Results for crystals of space group P-6m2: bulk modulus and elastic constant C13

We calculated the bulk modulus and elastic constant C13 of 8 crystals of space group P-6m2 with PET-MAD-S 1.6. The runs were done in UPET. The table below collects the results. We list the mean atomic mass for reference. It derives from the formula, not from the calculations.

| crystal | mean atomic mass (u) | bulk modulus (GPa) | C13 (GPa) |
|---|---|---|---|
| V2SiAs2S2 | 49.13 | 95 | 49 |
| NbRuMoC | 75.48 | 260 | 184 |
| MgHgSe2 | 95.71 | 47 | 35 |
| ScTaP2 | 71.96 | 130 | 89 |
| Mo2AsP | 74.45 | 182 | 112 |
| YZrHf2 | 134.28 | 71 | 31 |
| Nb4AlSiN2 | 56.84 | 198 | 157 |
| Y2MgGeS6 | 46.71 | 63 | 47 |

The elastic constant C13 spans from 31 GPa for YZrHf2 to 184 GPa for NbRuMoC. A higher elastic constant C13 usually goes with a higher bulk modulus in this set. MgHgSe2 and YZrHf2 form an exception. MgHgSe2 leads in elastic constant C13, with 35 GPa against 31 GPa. Its bulk modulus is lower nonetheless, with 47 GPa against 71 GPa.